This table holds calculated values for 15 crystals of the Cu3Au type. It gives their Fermi velocity and density of states near the Fermi level. r2SCAN in GPAW was used. The column for mean atomic mass follows directly from each formula.

\begin{tabular}{lrrr}
\hline
crystal & mean Fermi velocity (×10⁵ m/s) & DOS within 0.2 eV of the Fermi level (states/eV per atom) & mean atomic mass (u) \\
\hline
LiHg3 & 11.52 & 0.32 & 152 \\
Ta3Cu & 3.68 & 1.08 & 152 \\
Cu3Ge & 10.36 & 0.29 & 66 \\
TiPt3 & 2.87 & 0.34 & 158 \\
Li3Ti & 1.96 & 1.04 & 17 \\
Ag3W & 1.82 & 2.08 & 127 \\
LuPd3 & 4.51 & 0.52 & 124 \\
FeCo3 & 4.77 & 0.58 & 58 \\
Cd3Ni & 8.71 & 0.41 & 99 \\
V3Pt & 2.75 & 1.55 & 87 \\
TaZn3 & 6.14 & 0.30 & 94 \\
Ni3Ge & 1.54 & 0.58 & 62 \\
VCo3 & 3.10 & 0.64 & 57 \\
Co3Pt & 4.03 & 0.70 & 93 \\
ZrZn3 & 4.62 & 0.62 & 72 \\
\hline
\end{tabular}

The Fermi velocity ranges from 1.54 ×10⁵ m/s for Ni3Ge to 11.52 ×10⁵ m/s for LiHg3. Crystals with a higher density of states near the Fermi level mostly have a lower Fermi velocity. The tendency does not hold for Ta3Cu and Ni3Ge. The density of states near the Fermi level of Ta3Cu is higher (1.08 states/eV per atom, against 0.58 states/eV per atom for Ni3Ge). Its Fermi velocity is higher (3.68 ×10⁵ m/s, against 1.54 ×10⁵ m/s).